### Maximum zone-centre phonon frequency without LO shift and minimum optical phonon frequency across crystals that contain sulfur

We calculated the maximum zone-centre phonon frequency without LO shift and minimum optical phonon frequency of 13 crystals that contain sulfur with PET-OMAD-S, using UPET 0.3.1, and collect the values below. No calculation was needed for the mean atomic mass, which follows from the formula.

| crystal | max. phonon at Γ, no LO shift (cm⁻¹) | min. optical phonon at Γ (cm⁻¹) | mean atomic mass (u) |
|---|---|---|---|
| CuInS2 (R-3m) | 425.9 | 72 | 60.6 |
| TiMoS4 (Cmmm) | 433.9 | 65 | 45.3 |
| Cu3PS4 (Pm) | 448.9 | 54 | 43.7 |
| CdPb2SeS2 (P3m1) | 227.1 | 47 | 111.7 |
| ScAgSeS (R3m) | 276.1 | 44 | 66.0 |
| MgCdTeS (P3m1) | 341.0 | 38 | 74.1 |
| Pb6Te2SeS3 (C2/m) | 180.4 | 22 | 139.5 |
| Zn3Be2Hg3S8 (P3m1) | 612.9 | 19 | 67.0 |
| GaIn3S4 (I422) | 334.8 | -59 | 67.8 |
| Sc2ZrS2N2 (P-6m2) | 696.0 | -90 | 39.0 |
| TaBiS2 (R-3m) | 323.3 | -95 | 113.5 |
| BaSrZr2S6 (P-6m2) | 371.4 | -99 | 60.0 |
| Si2Se3S (Fmm2) | 274.4 | -169 | 54.2 |

In most pairs of crystals, the one with the higher mean atomic mass has the lower maximum zone-centre phonon frequency without LO shift. An exception appears between MgCdTeS (mean atomic mass 74.1 u, maximum zone-centre phonon frequency without LO shift 341.0 cm⁻¹) and Si2Se3S (mean atomic mass 54.2 u, maximum zone-centre phonon frequency without LO shift 274.4 cm⁻¹). The mean atomic mass is higher for MgCdTeS, but its maximum zone-centre phonon frequency without LO shift is higher. No crystal in the table exceeds the maximum zone-centre phonon frequency without LO shift of Sc2ZrS2N2, and none falls below that of Pb6Te2SeS3. Negative entries in the phonon table stand for imaginary frequencies. Where they appear, the structure is not stable in this form.